## Crystals of space group P-6m2 and their maximum atomic spin moment and formation energy

This page gathers maximum atomic spin moment and formation energy for 10 crystals of space group P-6m2. None of these numbers are measured. They come from PBE calculations run in GPAW.

| crystal | max. spin moment of an atom (μB) | formation energy (eV/atom) |
|---|---|---|
| BaSr3Mn4O12 | 2.7 | −2.222 |
| MnIn2FeO6 | 3.9 | −1.462 |
| Cr2AsP | 2.1 | −0.283 |
| FeCu2Se3 | 2.8 | −0.031 |
| Mn6AlSn | 1.8 | 0.069 |
| Co4SnP | 0.6 | 0.072 |
| Ni5CuRu | 0.7 | 0.092 |
| Mn6GaSn | 1.7 | 0.099 |
| Mn6InSn | 1.7 | 0.205 |
| VWSb2 | 0.4 | 0.346 |

If you compare pairs of crystals, the one with the higher formation energy mostly has the smaller maximum atomic spin moment. The tendency does not hold for Mn6InSn and Co4SnP. The formation energy of Mn6InSn is 0.205 eV/atom and that of Co4SnP is 0.072 eV/atom, but the maximum atomic spin moment of Mn6InSn (1.7 μB) is larger than that of Co4SnP (0.6 μB). Crystals that contain manganese (5 of them) have a mean maximum atomic spin moment of 2.4 μB, whereas the other crystals average 1.3 μB. Among these crystals, MnIn2FeO6 has the largest maximum atomic spin moment (3.9 μB) and VWSb2 the smallest (0.4 μB).